For 10 crystals that contain tin, the table gives minimum direct gap and effective electron mass. The values come from GLLB-SC calculations that I run in GPAW. I relaxed the crystal structures beforehand with PBE, a different method from the one behind these values. Unlike the other columns, the mean atomic mass follows directly from the formula.

| crystal | structure | minimum direct gap (eV) | mean atomic mass (u) | electron mass (mₑ) |
|---|---|---|---|---|
| Si9SnC2 | P3 | 1.6 | 33.0 | 0.303 |
| Si14GeSn | P-42m | 0.6 | 36.5 | 0.269 |
| Si4Sn | Cm | 0.8 | 46.2 | 0.264 |
| BaZr2SnO6 | P4/mmm | 5.3 | 53.4 | 0.814 |
| SrTiSnPbO6 | R3m | 5.0 | 55.7 | 0.490 |
| SnPbO3 | cubic perovskite | 4.1 | 74.8 | 0.290 |
| Cs2SnICl5 | I4mm | 3.3 | 76.5 | 0.678 |
| Ge2SnTe2Se | P3m1 | 1.0 | 99.7 | 0.269 |
| MgHg3Sn2Se8 | C2 | 1.1 | 106.8 | 0.107 |
| CdSnTeSe | Pmm2 | 1.4 | 109.4 | 0.306 |

- BaZr2SnO6 has the largest effective electron mass in the table, 0.814 mₑ, and MgHg3Sn2Se8 the smallest, 0.107 mₑ.
- On the whole, the effective electron mass rises with the minimum direct gap: where the minimum direct gap is larger, the effective electron mass tends to be larger too.
- MgHg3Sn2Se8 and Si14GeSn go against this: MgHg3Sn2Se8 has the larger minimum direct gap (1.1 eV against 0.6 eV), yet its effective electron mass is smaller, 0.107 mₑ against 0.269 mₑ.
- The crystals that contain oxygen (3 of them) have a mean effective electron mass of 0.531 mₑ, the others one of 0.314 mₑ.